Here are mean nearest-neighbour distance, longitudinal speed of sound and maximum zone-centre phonon frequency without LO shift for 15 crystals of three elements. Every value was calculated with PBE+D3(BJ), using VASP 6.6.1.

```json
[
  {"crystal": "Hg3SeS2", "structure": "C2", "mean nearest-neighbour distance (Å)": 2.44, "longitudinal speed of sound (km/s)": 2.28, "max. phonon at Γ, no LO shift (cm⁻¹)": 318.14},
  {"crystal": "Al4As3P", "structure": "Cm", "mean nearest-neighbour distance (Å)": 2.41, "longitudinal speed of sound (km/s)": 6.24, "max. phonon at Γ, no LO shift (cm⁻¹)": 419.57},
  {"crystal": "BeSnS2", "structure": "Cm", "mean nearest-neighbour distance (Å)": 2.20, "longitudinal speed of sound (km/s)": 3.65, "max. phonon at Γ, no LO shift (cm⁻¹)": 562.17},
  {"crystal": "GaAlSb2", "structure": "P-4m2", "mean nearest-neighbour distance (Å)": 2.66, "longitudinal speed of sound (km/s)": 4.36, "max. phonon at Γ, no LO shift (cm⁻¹)": 328.85},
  {"crystal": "As2Te2Se", "structure": "R3m", "mean nearest-neighbour distance (Å)": 2.78, "longitudinal speed of sound (km/s)": 3.81, "max. phonon at Γ, no LO shift (cm⁻¹)": 208.84},
  {"crystal": "ZnSiN2", "structure": "P3m1", "mean nearest-neighbour distance (Å)": 1.78, "longitudinal speed of sound (km/s)": 7.97, "max. phonon at Γ, no LO shift (cm⁻¹)": 1007.92},
  {"crystal": "B2PN", "structure": "Cm", "mean nearest-neighbour distance (Å)": 1.61, "longitudinal speed of sound (km/s)": 10.86, "max. phonon at Γ, no LO shift (cm⁻¹)": 1058.04},
  {"crystal": "Sb4Te5Se", "structure": "C2/m", "mean nearest-neighbour distance (Å)": 3.01, "longitudinal speed of sound (km/s)": 3.34, "max. phonon at Γ, no LO shift (cm⁻¹)": 174.17},
  {"crystal": "Al2BiAs", "structure": "P-4m2", "mean nearest-neighbour distance (Å)": 2.56, "longitudinal speed of sound (km/s)": 4.29, "max. phonon at Γ, no LO shift (cm⁻¹)": 342.85},
  {"crystal": "PtTeSe", "structure": "P3m1", "mean nearest-neighbour distance (Å)": 2.61, "longitudinal speed of sound (km/s)": 3.58, "max. phonon at Γ, no LO shift (cm⁻¹)": 188.46},
  {"crystal": "KNbCl6", "structure": "F-43m", "mean nearest-neighbour distance (Å)": 2.50, "longitudinal speed of sound (km/s)": 2.77, "max. phonon at Γ, no LO shift (cm⁻¹)": 361.89},
  {"crystal": "Y2Te2S", "structure": "R-3m", "mean nearest-neighbour distance (Å)": 2.92, "longitudinal speed of sound (km/s)": 3.39, "max. phonon at Γ, no LO shift (cm⁻¹)": 239.59},
  {"crystal": "Li2MgO2", "structure": "P-3m1", "mean nearest-neighbour distance (Å)": 1.95, "longitudinal speed of sound (km/s)": 9.30, "max. phonon at Γ, no LO shift (cm⁻¹)": 616.96},
  {"crystal": "In4SeS3", "structure": "P1", "mean nearest-neighbour distance (Å)": 2.58, "longitudinal speed of sound (km/s)": 3.35, "max. phonon at Γ, no LO shift (cm⁻¹)": 286.13},
  {"crystal": "Al3SbAs2", "structure": "I-4m2", "mean nearest-neighbour distance (Å)": 2.50, "longitudinal speed of sound (km/s)": 5.37, "max. phonon at Γ, no LO shift (cm⁻¹)": 370.34}
]
```

Mostly, the crystals with a higher longitudinal speed of sound also show a higher maximum zone-centre phonon frequency without LO shift. Compare As2Te2Se with KNbCl6: As2Te2Se has the higher longitudinal speed of sound, 3.81 km/s against 2.77 km/s, while its maximum zone-centre phonon frequency without LO shift of 208.84 cm⁻¹ is lower than the 361.89 cm⁻¹ of KNbCl6. Another case that goes against the trend is PtTeSe versus Hg3SeS2. PtTeSe has the higher longitudinal speed of sound (3.58 km/s against 2.28 km/s), yet its maximum zone-centre phonon frequency without LO shift of 188.46 cm⁻¹ is lower than the 318.14 cm⁻¹ of Hg3SeS2. The longitudinal speed of sound of BeSnS2 (3.65 km/s) is close to that of PtTeSe (3.58 km/s). Their maximum zone-centre phonon frequency without LO shift, however, is 562.17 cm⁻¹ and 188.46 cm⁻¹ respectively.